Fermi velocity, lattice parameter a, Debye temperature and shear modulus of crystals of space group P-6m2 that contain germanium

We ran PBEsol calculations in the unnamed plane-wave code on 10 crystals of space group P-6m2 that contain germanium, and the table shows the resulting Fermi velocity, lattice parameter a, Debye temperature and shear modulus.

```
crystal  mean Fermi velocity (×10⁵ m/s)  a (Å)  elastic Debye temperature (K)  shear modulus (GPa)
SrMgGe                            2.903   4.56                          270.2                22.67
ZrTiGe2                           3.578   3.05                          349.0                49.90
VRuGe                             4.012   4.15                          390.0                70.31
HfTiGe2                           4.079   3.04                          332.8                59.94
SrCdGe                            4.182   4.52                          240.8                26.76
BaAlGe                            4.364   4.33                          300.3                36.32
Mo2GeC                            4.417   2.98                          581.6               152.14
RuMoGe                            5.235   4.21                          429.4               101.96
NbRuGe                            5.698   4.25                          416.9                93.38
TaRuGe                            5.881   4.25                          363.8                94.51
```

As a rule of thumb for this table, a higher Fermi velocity goes along with a higher shear modulus, though not in every case. One exception to this is BaAlGe, which has a higher Fermi velocity than VRuGe (4.364 ×10⁵ m/s against 4.012 ×10⁵ m/s), yet its shear modulus of 36.32 GPa is lower than the 70.31 GPa of VRuGe.